For 10 crystals of space group P-62c, bulk modulus, density and lattice parameter a were calculated with PBEsol, using the unnamed plane-wave code. The table gives the results. Unlike the other columns, the mean atomic mass needs no calculation. The formula fixes it.

| crystal | bulk modulus (GPa) | density (g/cm³) | a (Å) | mean atomic mass (u) |
|---|---|---|---|---|
| BaAlBO3F2 | 76.5 | 4.54 | 4.87 | 32.64 |
| BaGaBO3F2 | 75.1 | 5.15 | 4.88 | 37.98 |
| BaScBO3F2 | 68.2 | 4.55 | 4.97 | 34.89 |
| BaInBO3F2 | 68.4 | 5.52 | 5.01 | 43.62 |
| Ta2NbN3 | 319.3 | 12.24 | 5.18 | 82.80 |
| Ta2NbC3 | 269.9 | 11.41 | 5.25 | 81.81 |
| Mo3AsP2 | 225.0 | 8.00 | 5.62 | 70.79 |
| Mo3As2P | 213.0 | 8.50 | 5.69 | 78.11 |
| Ta2NbP3 | 166.0 | 8.64 | 6.15 | 91.29 |
| Ca3Ag3AsP2 | 75.2 | 5.46 | 6.99 | 64.52 |

As a rule, where the mean atomic mass is higher, the lattice parameter a is larger too. Ta2NbN3 and Ca3Ag3AsP2 go against this. Ta2NbN3 has the higher mean atomic mass (82.80 u against 64.52 u), yet its lattice parameter a is smaller: 5.18 Å against 6.99 Å.